Using CP2K 2026.2 with LDA, density, mean nearest-neighbour distance and band gap were computed for 13 crystals that contain aluminium, and these values make up the table below. Keep in mind that the mean atomic mass follows from the formula alone.

| crystal | mean atomic mass (u) | density (g/cm³) | mean nearest-neighbour distance (Å) | band gap (eV) |
|---|---|---|---|---|
| ScAl3O6 (Cm) | 22.19 | 3.94 | 1.8507 | 4.21 |
| MgZnAl4O8 (F-43m) | 23.26 | 4.18 | 1.9029 | 4.61 |
| ScAl2N3 (P-3m1) | 23.49 | 3.65 | 1.9703 | 1.98 |
| Al4Cu (Ccce) | 34.29 | 3.53 | 2.4249 | 0.00 |
| Al2Fe (I4/mmm) | 36.60 | 5.07 | 2.4388 | 0.00 |
| Y2AlN3 (Immm) | 41.14 | 5.59 | 2.2094 | 0.46 |
| AlNiCu (Imma) | 49.74 | 6.95 | 2.4381 | 0.00 |
| AlIn5N6 (P-6m2) | 57.09 | 6.32 | 2.0406 | 0.00 |
| AlBSbAs (Pm) | 58.62 | 4.85 | 2.2369 | 0.00 |
| La2AlBiO6 (R-3) | 60.98 | 7.55 | 2.0466 | 1.74 |
| Al2Ga3InSb6 (P3m1) | 92.38 | 5.29 | 2.6403 | 0.00 |
| AlGaInTe3 (C2/m) | 99.05 | 6.38 | 2.8875 | 0.00 |
| AlIn4Sb4As (R-3m) | 104.82 | 6.92 | 2.8813 | 0.00 |

The density ranges from 3.53 g/cm³ for Al4Cu up to 7.55 g/cm³ for La2AlBiO6. If the rows are compared pairwise, the one with the higher density usually also has the higher mean atomic mass.

AlNiCu runs against this trend. Its density is higher than that of Al2Ga3InSb6 (6.95 g/cm³ against 5.29 g/cm³), yet its mean atomic mass is lower (49.74 u against 92.38 u). Why is Al2Ga3InSb6 less dense than AlNiCu despite its heavier atoms? Each atom occupies more space (29.0 Å³ against 11.9 Å³), and since density is mean atomic mass over volume per atom, this outweighs the extra mass. Y2AlN3 and AlBSbAs do not follow the tendency either. Here Y2AlN3 has the higher density, at 5.59 g/cm³ against 4.85 g/cm³ for AlBSbAs, while its mean atomic mass is lower, with 41.14 u against 58.62 u. Comparing AlBSbAs with Y2AlN3, we see that AlBSbAs has the heavier atoms and yet the lower density. This follows from the room they take up, 20.1 Å³ per atom against 12.2 Å³, because density is mean atomic mass over volume per atom. For AlIn5N6 the density is 6.32 g/cm³, for AlGaInTe3 it is 6.38 g/cm³, nearly equal. Their mean atomic mass, however, is 57.09 u and 99.05 u respectively.

Usually the band gaps obtained with LDA fall below the measured ones.